**Calculated values for crystals of space group Ima2, formation energy and maximum atomic spin moment**

Using PBEsol in VASP, we computed the formation energy and maximum atomic spin moment of 11 crystals of space group Ima2. The table summarizes what came out. The mean atomic mass in the table is not a calculated result. It follows directly from the formula. Whether all of these crystals can be made is not something these calculations show, and a few exist only on paper.

```
crystal    formation energy (eV/atom)  max. spin moment of an atom (μB)  mean atomic mass (u)
MnFeB                           −0.40                             0.786                  40.5
TiCrCuS4                        −0.95                             2.663                  41.7
FeNiB                           −0.30                             1.823                  41.8
TiCrCuSe4                       −0.70                             2.789                  68.5
FePtB                           −0.15                             2.227                  87.2
CoPtB                           −0.12                             0.608                  88.3
TiCrCuTe4                       −0.34                             2.869                  96.3
FeSiPb                           0.23                             1.423                  97.0
FeGePb                           0.19                             1.814                 111.9
InFePb                           0.19                             2.189                 126.0
FeSnPb                           0.14                             1.914                 127.3
```

The highest formation energy in the table belongs to FeSiPb, and the lowest formation energy belongs to TiCrCuS4. The table shows a positive tendency between formation energy and mean atomic mass. A higher formation energy mostly comes with a higher mean atomic mass.

When FeSiPb and FeSnPb are compared, the tendency is reversed: FeSiPb has the higher formation energy, 0.23 eV/atom against 0.14 eV/atom, yet its mean atomic mass is lower, 97.0 u against 127.3 u. A second exception is FePtB, which has a higher formation energy than TiCrCuTe4 (−0.15 eV/atom against −0.34 eV/atom), yet its mean atomic mass is lower than that of TiCrCuTe4 (87.2 u against 96.3 u). Splitting the table by whether the crystals contain copper gives a mean formation energy of −0.66 eV/atom for those 3 crystals and −0.03 eV/atom for the rest. The series TiCrCuS4 −0.95 eV/atom, TiCrCuSe4 −0.70 eV/atom, TiCrCuTe4 −0.34 eV/atom replaces a single element by the next one down its group, and each replacement raises the formation energy.